Below are the mean nearest-neighbour distances of 9 crystals of space group P3m1. These were computed, not measured. We used rev-vdW-DF2 as run in VASP. The mean atomic mass came from the formula alone, not from the calculations. These were calculated crystals. The calculations did not show that all can be made, and some exist only on paper.

| crystal | mean atomic mass (u) | mean nearest-neighbour distance (Å) |
|---|---|---|
| NbSi7Ge4C4 | 39.25 | 2.13 |
| AlAgSb2S5 | 59.85 | 2.60 |
| SnSeO | 71.23 | 2.43 |
| ZrWSe2S2 | 82.85 | 2.54 |
| HfPtS4 | 83.64 | 2.47 |
| Zr5Te4Se6 | 96.02 | 2.76 |
| Re2W2Se7S | 110.41 | 2.52 |
| Sn4Te7S | 116.67 | 3.01 |
| Ta2W2Te3Se5 | 125.60 | 2.63 |

Mean nearest-neighbour distance and mean atomic mass tended to rise together. A larger mean nearest-neighbour distance usually came with a higher mean atomic mass. The tendency failed for AlAgSb2S5 and HfPtS4. AlAgSb2S5 had a larger mean nearest-neighbour distance (2.60 Å against 2.47 Å). But its mean atomic mass of 59.85 u was lower than the 83.64 u of HfPtS4.